Densities of states near the Fermi level across crystals that contain nickel

Calculations with rVV10 in VASP supplied the densities of states near the Fermi level shown for the 14 crystals that contain nickel in this table. Atomic positions and cells were taken from a prior relaxation with PBEsol. The mean atomic mass needs no calculation of this kind, since it is fixed by the formula of each crystal.

\begin{tabular}{lrr}
\hline
crystal & mean atomic mass (u) & DOS within 0.2 eV of the Fermi level (states/eV per atom) \\
\hline
FeNiB2 (P2\_1/m) & 34 & 0.39 \\
CoNiRuSi6 (I4mm) & 43 & 0.39 \\
NiSi (Pmmn) & 43 & 0.27 \\
Al4CoNi2Cu (Pmmm) & 43 & 0.46 \\
Al3Ni5 (Cmmm) & 47 & 0.42 \\
Ni4SiGe (P-6m2) & 56 & 0.58 \\
Al4CoNi2Ir (Pmmm) & 60 & 0.45 \\
LaNi2Si (R-3m) & 71 & 0.70 \\
Ni2Pd2SiGe3 (Pm) & 72 & 0.30 \\
TlNi2Se2 (I4/mmm) & 96 & 0.95 \\
Fe2Ni2CuPt3 (Pmmm) & 110 & 0.89 \\
Fe2Ni2PdPt3 (Pmmm) & 115 & 0.91 \\
NiAu2Pd3Sn2 (Pmm2) & 126 & 0.48 \\
Ni2Ir7 (P-31m) & 163 & 1.24 \\
\hline
\end{tabular}

No crystal here exceeds Ni2Ir7 in density of states near the Fermi level, and none falls below NiSi, whose value of 0.27 states/eV per atom compares with 1.24 states/eV per atom for Ni2Ir7. On the whole, the mean atomic mass follows the density of states near the Fermi level. Where the density of states near the Fermi level is higher, the mean atomic mass is usually higher too. Compare Al4CoNi2Cu with Ni2Pd2SiGe3. The former has the higher density of states near the Fermi level, 0.46 states/eV per atom against 0.30 states/eV per atom, but its mean atomic mass is lower, 43 u against 72 u.